Point defects in crystals that contain lithium: change in volume per atom and maximum gap near the Fermi level

The table below gives calculated change in volume per atom and maximum gap near the Fermi level for 6 point defects in crystals that contain lithium, obtained with LAK as implemented in VASP.

| crystal | crystal structure | defect | change in volume (%) | max. gap near the Fermi level (eV) |
|---|---|---|---|---|
| LiTaO3 | R3c | 25% Hf | 2.158 | 4.4 |
| NaLiNb2O6 | R3 | Mg-doped, cell of 40 atoms | 0.082 | 3.5 |
| Li2ZrTeO6 | R3 | 12.5% Pb | 6.890 | 1.6 |
| Li2PtH4 | I4/mmm | Ag-doped, cell of 28 atoms | 1.000 | 1.2 |
| Li4PbSe2I2 | P4/mmm | 25% S | −7.893 | 1.0 |
| LiNbO2 | P6_3/mmc | 25% Se | 20.156 | 0.8 |

At 4.4 eV, the maximum gap near the Fermi level of LiTaO3 with 25% Hf is the largest in the table, whereas that of LiNbO2 with 25% Se, at 0.8 eV, is the smallest. Sorting by maximum gap near the Fermi level does not bring the values of change in volume per atom into any recognisable order.